### Computed band gaps: crystals that contain sulfur

The table lists band gaps for 7 crystals that contain sulfur, calculated with WC in Quantum ESPRESSO. Structures had been relaxed with r2SCAN before these calculations. Mean atomic masses come from the formulas, not from the calculations.

| crystal | structure | mean atomic mass (u) | band gap (eV) |
|---|---|---|---|
| HgS | wurtzite | 116.33 | 0.0 |
| BeCd2SeS2 | P3m1 | 62.82 | 0.8 |
| BaHfS3 | Pnma | 82.40 | 1.2 |
| Ba3SrS6 | Imm2 | 69.20 | 1.3 |
| Zn4CdS5 | R3m | 53.42 | 1.4 |
| MgCdS2 | P3m1 | 50.21 | 1.8 |
| MgS | wurtzite | 28.18 | 3.3 |

Where the band gap is larger, the mean atomic mass is usually lower. BaHfS3 does not fit this trend. Its band gap is larger than that of BeCd2SeS2 (1.2 eV against 0.8 eV), yet its mean atomic mass is higher (82.40 u against 62.82 u). Of all crystals here, MgS has the largest band gap and HgS the smallest.